Films that contain silver: ionisation energy and electron affinity

This screening covers 7 films that contain silver. For each crystal, the ionisation energy and electron affinity were computed at the PBE level using GPAW.

| crystal | crystal structure | film | ionisation energy (eV) | electron affinity (eV) |
|---|---|---|---|---|
| Li3AgBrCl3(100) | I4mm | 5.2 Å | 6.349 | 3.13 |
| TlAgSe(010) | Pnma | 9.4 Å | 4.836 | 3.58 |
| CeAg2As2(11-20) | P-3m1 | 4.4 Å | 4.135 | 4.06 |
| BaAg2SnS4(001) | I222 | 12.5 Å | 4.971 | 4.11 |
| GaAgSbCl(11-20) | R3m | 6.5 Å | 5.302 | 4.14 |
| AgInTe2(100) | P-42_1m | 11.0 Å | 5.018 | 4.61 |
| Ag2IBr(100) | P4/nmm | 6.4 Å | 5.322 | 4.81 |

Within this set, the electron affinity does not follow the ionisation energy in any evident way. The ionisation energy of Li3AgBrCl3(100) is the highest in this set, at 6.349 eV. At the other end, CeAg2As2(11-20) has an ionisation energy of 4.135 eV.